Calculated values of net spin moment per atom and band gap on the k-point mesh for crystals that contain oxygen

For 11 crystals that contain oxygen, the net spin moment per atom and band gap on the k-point mesh were calculated with r2SCAN using VASP 6.6.1. The results are tabulated below. All structures were taken from prior relaxations with PBE+U. Gaps under 0.1 eV are given as zero. Mean atomic masses were taken from the chemical formulas, not from the calculations.

```
crystal,structure,net moment per atom (μB),mean atomic mass (u),gap on the k-point mesh (eV)
Zn4CrGaO7,P6_3/mmc,0.23,38.09,1.46
Cr2Cd4O7,P6_3/mmc,0.46,51.20,0.00
KCr3Si2O9,Cmcm,0.00,26.35,1.83
Ba2V2O7,Cmcm,0.00,44.41,1.37
VSnBiO5,P-1,0.00,57.33,2.20
Ni6BiPO12,F-43m,0.50,39.20,0.00
Na8Tl6Co2O9,P-3,0.24,66.88,0.00
CaCrSiO5,C2/c,0.25,25.02,0.00
Zn2Fe3NiO8,R-3m,1.14,34.64,0.00
CrCoNiO4,Imma,0.14,33.37,0.90
NaVSbO4,P4_322,0.00,37.10,0.00
```

The 3 crystals that contain nickel had a mean net spin moment per atom of 0.59 μB. The others had a mean of 0.15 μB. Where the net spin moment per atom was larger, the band gap on the k-point mesh was usually smaller. An exception appeared between Zn4CrGaO7 and NaVSbO4. The net spin moment per atom was 0.23 μB for Zn4CrGaO7 and 0.00 μB for NaVSbO4, but the band gap on the k-point mesh was 1.46 eV and 0.00 eV, so the band gap on the k-point mesh of Zn4CrGaO7 was larger.